Calculations with PBE in CP2K supply the minimum direct gap, volume per atom and effective electron mass of the 6 crystals that contain tin shown below. The column of mean atomic mass is derived from the chemical formulae rather than from the calculations.

```
crystal,minimum direct gap (eV),mean atomic mass (u),volume per atom (Å³),electron mass (mₑ)
GeSn3O8 (P2),0.61,46.40,11.86,0.129
MgCd2SnSe4 (Pmm2),1.53,85.46,34.16,0.320
Sc2ZnSnO6 (P-6m2),0.35,37.00,12.54,0.373
Ca2HfSnO6 (Amm2),2.92,47.34,13.90,0.374
Cs2SnBr6 (Fm-3m),1.21,95.99,39.45,0.426
CdSnF6 (R-3),3.84,43.14,16.88,0.535
```

The volume per atom ranges from 11.86 Å³ for GeSn3O8 to 39.45 Å³ for Cs2SnBr6. In general, a larger volume per atom is accompanied by a higher mean atomic mass, though the relation is not strict. The tendency does not hold for Sc2ZnSnO6 and GeSn3O8. With a volume per atom of 12.54 Å³, Sc2ZnSnO6 lies above GeSn3O8 at 11.86 Å³, yet the mean atomic mass of Sc2ZnSnO6 is lower, with 37.00 u against 46.40 u. A mean volume per atom of 12.77 Å³ is found for the 3 crystals that contain oxygen, and one of 30.16 Å³ for all other crystals in the table.